For 7 point defects in crystals that contain gold, the following table gives the defect formation energy, density of states near the Fermi level and outward shift of the neighbours. These values come from calculations with PBEsol, carried out in the unnamed code.

| crystal | crystal structure | defect | defect formation energy (eV) | DOS within 0.4 eV of the Fermi level (states/eV per atom) | mean outward shift of neighbours (Å) |
|---|---|---|---|---|---|
| CaAu2Ge2 | I4/mmm | Ca-on-Au antisite, cell of 25 atoms | -0.209 | 0.30 | 0.231 |
| Mg4Ag3Au | Im-3m | Mg-on-Au antisite, cell of 64 atoms | 1.140 | 0.28 | 0.107 |
| CuAu5Sn6 | C2/m | Sn vacancy (next to 6 Au), cell of 35 atoms | 1.421 | 0.40 | 0.028 |
| Cu2AuSn3 | C2/m | Cu-on-Sn antisite (next to 2 Au and 4 Cu), cell of 24 atoms | 1.207 | 0.35 | -0.103 |
| AuSn2 | Pbca | Sn vacancy (site 1 of 2), cell of 23 atoms | 1.155 | 0.39 | -0.114 |
| AuSn | Cmcm | Au vacancy, −1.5% biaxial strain in the (11-20) plane, cell of 31 atoms | 0.075 | 0.37 | -0.127 |
| AuSn4 | C2/c | Au vacancy, cell of 29 atoms | 0.923 | 0.43 | -0.176 |

Of all the crystals in the table, the Ca-on-Au antisite in CaAu2Ge2 has the largest outward shift of the neighbours, at 0.231 Å, whereas the Au vacancy in AuSn4 has the smallest outward shift of the neighbours, at -0.176 Å. If we order the crystals by outward shift of the neighbours, we see that those with a larger outward shift of the neighbours mostly have a lower density of states near the Fermi level, though not in every case. The Sn vacancy in CuAu5Sn6 and the Au vacancy in AuSn run against this tendency. The Sn vacancy in CuAu5Sn6 has the larger outward shift of the neighbours (0.028 Å against -0.127 Å), while its density of states near the Fermi level of 0.40 states/eV per atom is higher than the 0.37 states/eV per atom of the Au vacancy in AuSn.

Each defect here is neutral, and its energy is calculated for atoms exchanged with the pure elements.